Here are 7 crystals that contain copper. Their maximum atomic spin moment, density of states near the Fermi level and Fermi velocity were calculated with r2SCAN in VASP. The structures were relaxed with PBEsol beforehand. Only the mean atomic mass is not a calculated value. It follows from the formula.

| crystal | structure | max. spin moment of an atom (μB) | DOS within 0.2 eV of the Fermi level (states/eV per atom) | mean Fermi velocity (×10⁵ m/s) | mean atomic mass (u) |
|---|---|---|---|---|---|
| NiCuPt | P3m1 | 0.8 | 0.820 | 4.0 | 106 |
| CoCu2Sn | P4mm | 1.1 | 0.525 | 4.4 | 76 |
| AlCoCu | half-Heusler | 1.4 | 1.199 | 2.5 | 50 |
| GaCoCu2 | Heusler | 1.4 | 0.874 | 3.0 | 64 |
| CoCu | R-3m | 1.9 | 0.539 | 5.3 | 61 |
| Co2NiCu | R3m | 1.9 | 0.789 | 3.6 | 60 |
| CoCu | NiAs type | 1.9 | 0.532 | 5.3 | 61 |

A higher density of states near the Fermi level usually goes with a lower Fermi velocity. CoCu (R-3m) breaks the pattern relative to CoCu2Sn, with a higher density of states near the Fermi level (0.539 states/eV per atom vs 0.525 states/eV per atom) but a higher Fermi velocity (5.3 ×10⁵ m/s vs 4.4 ×10⁵ m/s). The density of states near the Fermi level ranges from 0.525 states/eV per atom for CoCu2Sn to 1.199 states/eV per atom for AlCoCu.